### Films with (001) faces: computed mean nearest-neighbour distance and surface energy

Each row is one of 8 films with (001) faces. The columns hold the mean nearest-neighbour distance and surface energy. We calculated them in SevenNet 0.13.0 with SevenNet-l3i5.

| crystal | crystal structure | film | mean nearest-neighbour distance (Å) | surface energy (J/m²) |
|---|---|---|---|---|
| PbSe(001) | rock salt | 9.3 Å | 3.02 | 0.22 |
| CaMoO4(001) | I4_1/a | 8.5 Å | 1.90 | 0.38 |
| AlPO4(001) | P2_1 | 4.5 Å | 1.58 | 0.45 |
| Ga2O3(001) | C2/m | 16.9 Å | 1.87 | 0.99 |
| Ti2O3(001) | Pnma | 12.3 Å | 2.00 | 1.57 |
| NbPt8(001) | I4/mmm | 5.9 Å | 2.72 | 1.73 |
| TiSi2(001) | Cmcm | 3.6 Å | 2.44 | 1.84 |
| Ta2NbV2C5(001) | Immm | 23.0 Å | 2.15 | 2.83 |

In this table, the mean nearest-neighbour distance and the surface energy show no clear relation. Ta2NbV2C5(001) has the highest surface energy in the table, at 2.83 J/m². PbSe(001) has the lowest surface energy, at 0.22 J/m².